Here are 10 point defects in crystals that contain selenium. The columns show defect formation energy, maximum shift of a host atom and gap between filled and empty levels. These are calculated values. The method is LDA, and the program is CP2K.

```
crystal      crystal structure                                                                             defect  defect formation energy (eV)  max. shift of a host atom (Å)  gap between filled and empty levels (eV)
TiSnSe2S2                 P3m1                                                Se-on-Sn antisite, cell of 24 atoms                          1.31                            0.0                                     0.000
MoSeS                    P-6m2                                                   H interstitial, cell of 25 atoms                          0.66                            0.1                                     0.000
BiSb3Te5Se                 R3m                                  Se-on-Sb antisite (site 2 of 3), cell of 30 atoms                          1.23                            0.1                                     0.000
GaIn3Se3S                 P3m1                                                In-on-Ga antisite, cell of 32 atoms                          0.06                            0.2                                     0.368
Sb2TeSeS                   R3m                                                       Se vacancy, cell of 34 atoms                          1.66                            0.2                                     0.086
Mg5ZnCdSe7                Imm2                                         Mg vacancy (site 3 of 5), cell of 27 atoms                          4.15                            0.3                                     0.000
Cd4Te3Se                   R3m  Cd vacancy (site 1 of 2), −3% biaxial strain in the (111) plane, cell of 31 atoms                          1.61                            0.4                                     0.000
Cd3HgTe2Se2               P3m1                               Te vacancy (next to 1 Cd and 3 Hg), cell of 31 atoms                          1.98                            0.8                                     0.000
SnSe2                CdI2 type                                                       Sn vacancy, cell of 26 atoms                          2.78                            0.9                                     0.049
Sb4Se3S3                    Pm                                Sb vacancy (next to 3 S and 3 Se), cell of 39 atoms                          2.43                            1.9                                     0.000
```

The defect formation energy and the maximum shift of a host atom tend to rise together. A higher defect formation energy usually comes with a larger maximum shift of a host atom. Some crystals may not follow. An exception is the Se-on-Sn antisite in TiSnSe2S2 compared with the In-on-Ga antisite in GaIn3Se3S. Its defect formation energy is higher: 1.31 eV versus 0.06 eV. Its maximum shift of a host atom is smaller: 0.0 Å versus 0.2 Å. The Mg vacancy in Mg5ZnCdSe7 has the highest defect formation energy in the table, at 4.15 eV. The In-on-Ga antisite in GaIn3Se3S has the lowest, at 0.06 eV. 3 of the crystals contain cadmium. Their mean defect formation energy is 2.58 eV. For the others it is 1.45 eV.